# Computed values of effective electron mass and band gap for crystals of four elements

The table below lists the effective electron mass and band gap of 10 crystals of four elements, as I calculated them with r2SCAN in the unnamed plane-wave code. For the structures I relied on a prior relaxation with PBE. The mean atomic mass in the table is not a calculated result. It follows from the formula.

```
crystal     structure  electron mass (mₑ)  mean atomic mass (u)  band gap (eV)
Hf3GeSn2N8         Pm               0.344                  68.4           1.41
SrCaTi2O6        Pmm2               0.704                  31.9           2.46
Al3In2BN6          Cm               0.244                  33.8           1.98
LuYAl2O6       P4/mmm               0.478                  41.4           3.47
Sr2TaSbO6        I4/m               0.518                  57.4           2.08
LaYAl2O6       P4/mmm               0.529                  37.8           3.65
BaSrHf2O6        Pmm2               0.502                  67.8           4.23
BaZnSeO            Pm               0.429                  74.4           1.34
K4MnPtF12        R-3m               4.445                  35.2           2.67
YIn2BN4        I4/mmm               0.104                  48.2           0.65
```

Crystals with a larger effective electron mass mostly have a larger band gap as well. I note SrCaTi2O6 and BaSrHf2O6 as one departure from the rule. The effective electron mass of SrCaTi2O6 (0.704 mₑ) is larger than that of BaSrHf2O6 (0.502 mₑ), and still its band gap, 2.46 eV, is smaller than 4.23 eV.